**A table of volume per atom and minimum direct gap for crystals of space group I4/mmm**

For 6 crystals of space group I4/mmm, volume per atom and minimum direct gap were computed with VASP 6.6.1 at the r2SCAN level and are collected below.

| crystal | volume per atom (Å³) | minimum direct gap (eV) |
|---|---|---|
| Ba2ZnN2 | 22.5 | 0.77 |
| Ba3Ga2O6 | 15.5 | 1.93 |
| Y2SeO2 | 17.6 | 3.08 |
| Ag5Cl4F | 21.3 | 1.57 |
| Cs2PdI6 | 42.6 | 0.95 |
| Ba3PtO4 | 18.2 | 2.18 |

Volumes per atom range from 15.5 Å³ for Ba3Ga2O6 to 42.6 Å³ for Cs2PdI6. A larger minimum direct gap mostly goes with a smaller volume per atom, though not in every case. This does not hold for Y2SeO2 and Ba3Ga2O6: Y2SeO2 has the larger minimum direct gap (3.08 eV against 1.93 eV), but its volume per atom is larger (17.6 Å³ against 15.5 Å³). A mean volume per atom of 17.1 Å³ is found for the 3 crystals that contain oxygen. The remaining crystals average 28.8 Å³.